Listed are 7 point defects in crystals that contain oxygen together with their maximum atomic spin moment and gap between filled and empty levels. The values were calculated in CP2K 2026.2 with PBEsol.

```
crystal    crystal structure                                                             defect  max. spin moment of an atom (μB)  gap between filled and empty levels (eV)
TiO2                I4_1/amd                                         Lu-doped, cell of 30 atoms                             0.134                                       0.0
AlPO4                    I-4  Pb-doped, −1% biaxial strain in the (001) plane, cell of 48 atoms                             0.440                                       0.4
LaB2ClO4                 P-1                                         Ge-doped, cell of 32 atoms                             0.595                                       0.7
VPO5                    C2/m                                        P vacancy, cell of 27 atoms                             0.664                                       0.5
Sr2ZrTiO6               I4/m                                                            16.7% F                             0.802                                       0.0
ZrTiSi2O8                 Pm                                                            6.25% N                             0.878                                       0.8
NbFePb2O6               Pmm2                                                            16.7% N                             3.216                                       0.0
```

Comparing the gap between filled and empty levels with the maximum atomic spin moment across the table reveals no evident trend.